## Computed maximum zone-centre phonon frequency without LO shift and band gap of crystals of space group P6_3/mmc

Below are maximum zone-centre phonon frequency without LO shift and band gap of 8 crystals of space group P6_3/mmc. They come from rev-vdW-DF2 calculations run in VASP.

| crystal | max. phonon at Γ, no LO shift (cm⁻¹) | band gap (eV) |
|---|---|---|
| Sn | 186 | 0.00 |
| HfSe2 | 227 | 0.00 |
| WTe2 | 239 | 0.79 |
| Ge | 277 | 0.00 |
| WSe2 | 300 | 0.94 |
| WS2 | 430 | 0.97 |
| Si | 501 | 0.44 |
| WO2 | 709 | 1.06 |

Crystals with a larger band gap mostly have a higher maximum zone-centre phonon frequency without LO shift as well. WSe2 and Si go against the tendency. The band gap is larger for WSe2, at 0.94 eV against 0.44 eV. Its maximum zone-centre phonon frequency without LO shift is still lower, at 300 cm⁻¹ against 501 cm⁻¹. Each step down the group in WO2 1.06 eV, WS2 0.97 eV, WSe2 0.94 eV, WTe2 0.79 eV brings a drop in the band gap.